## Calculated minimum direct gap, mean nearest-neighbour distance and formation energy of crystals that contain indium

The table that follows gathers 12 crystals that contain indium together with their minimum direct gap, mean nearest-neighbour distance and formation energy. The values are not measured but calculated, with PBE as implemented in CP2K.

```
crystal	structure	minimum direct gap (eV)	mean nearest-neighbour distance (Å)	formation energy (eV/atom)
KInS2	R-3m	1.97	2.82	-0.940
Al2InAs3	P3m1	0.60	2.51	-0.396
Al2In2SbP3	Cmm2	0.38	2.50	-0.333
AlGaIn2P4	P3m1	0.62	2.46	-0.381
Ga2In2AsP3	Cm	0.31	2.46	-0.314
Al3Ga2InP6	P31m	1.55	2.40	-0.509
YSc2InN4	P2/m	0.80	2.30	-1.320
LaScIn2O6	P-6m2	1.30	2.20	-2.208
ScInO3	R3m	2.08	2.11	-2.463
GaInN2	I-42d	0.26	2.04	-0.178
AlGa2In3N6	P31m	0.50	1.99	-0.273
ScAlGaInO6	R3	2.80	1.98	-2.405
```

I can see no clear relation between minimum direct gap and mean nearest-neighbour distance in this table. Of the crystals in the table, KInS2 has the largest mean nearest-neighbour distance, 2.82 Å, and ScAlGaInO6 the smallest, 1.98 Å.